# A table of elastic constant C12, elastic constant C33 and shear modulus for crystals of four elements

For 9 crystals of four elements, the following table gives the elastic constant C12, elastic constant C33 and shear modulus as calculated with MACE-MPA-0 in MACE 0.3.16.

| crystal | C12 (GPa) | C33 (GPa) | shear modulus (GPa) |
|---|---|---|---|
| Mg6CdTe5Se2 (R3m) | 29.91 | 67 | 13 |
| GaIn2As2P (P3m1) | 39.98 | 111 | 25 |
| Be2Cd4Se3S3 (P3m1) | 45.42 | 121 | 17 |
| Ba2SrRu3O9 (P4/mmm) | 133.06 | 227 | 60 |
| Mg2HfSnO6 (R3) | 114.03 | 241 | 75 |
| AlGaIn5N7 (R3m) | 83.34 | 251 | 53 |
| Zr8Al2C3N3 (P-3m1) | 99.77 | 283 | 109 |
| Ti6AlGaC2 (P4/mmm) | 96.25 | 284 | 89 |
| HfNbGe2O8 (P422) | 214.20 | 420 | 76 |

The elastic constant C33 and the shear modulus mostly go up together in this table: a higher elastic constant C33 usually comes with a higher shear modulus. Not every crystal fits, though. HfNbGe2O8 has a higher elastic constant C33 than Zr8Al2C3N3 (420 GPa against 283 GPa), yet a lower shear modulus (76 GPa against 109 GPa).

Keep in mind that these calculations say nothing about whether every crystal here can be made, and some are known only on paper.